**Computed volume per atom and density of selected crystals that contain ruthenium**

The following values of the volume per atom and density refer to 16 crystals that contain ruthenium and were obtained from r2SCAN calculations performed with VASP. The column giving the mean atomic mass follows from the formula and therefore carries no computational uncertainty.

```
crystal,mean atomic mass (u),volume per atom (Å³),density (g/cm³)
TaVRu2 (P4/mmm),109,14.60,12.345
TaNbCo3Ru3 (P4mm),94,13.19,11.868
V2RuW (Heusler),97,13.90,11.549
Al2CuPtRu2 (P4/mmm),86,13.40,10.634
NbCo2Ru (P4/mmm),78,12.68,10.208
Cu4Ru (R-3m),71,12.09,9.758
YRu2 (P6_3/mmc),97,17.65,9.125
V2RuMo (Heusler),75,13.81,8.985
Ru2Bi2O7 (Fd-3m),67,12.40,8.913
MnRuSn4 (I422),105,19.90,8.772
RuSi (rock salt),65,14.34,7.478
Al5NiCuRu3 (Pm),56,12.92,7.204
Al4CoNiRu2 (Cmmm),53,12.46,7.123
YRu2Si2 (I4/mmm),69,16.60,6.948
Al2CuRu (P4/mmm),55,13.12,6.915
Al2Ru (P-3m1),52,14.74,5.820
```

- Among the crystals listed, TaVRu2 has the highest density, at 12.345 g/cm³, and Al2Ru the lowest, at 5.820 g/cm³.
- Taken as a whole, the data suggest that a higher mean atomic mass is usually accompanied by a higher density.
- An exception is MnRuSn4 compared with NbCo2Ru: its mean atomic mass is higher, 105 u against 78 u, yet its density, 8.772 g/cm³, is lower than the 10.208 g/cm³ of NbCo2Ru.
- Although its atoms are heavier, MnRuSn4 is the less dense of the two, because they take up more room: a volume per atom of 19.90 Å³ against 12.68 Å³ for NbCo2Ru.
- The same departure is seen for YRu2 relative to Al2CuPtRu2: with 97 u against 86 u, YRu2 has the higher mean atomic mass, and yet its density (9.125 g/cm³) is lower than that of Al2CuPtRu2 (10.634 g/cm³).
- YRu2 has heavier atoms than Al2CuPtRu2 and is nevertheless less dense. The explanation lies in the space they occupy, with a volume per atom of 17.65 Å³ compared with 13.40 Å³.
- The 3 crystals that contain vanadium have a mean density of 10.960 g/cm³, against 8.520 g/cm³ for the remaining entries.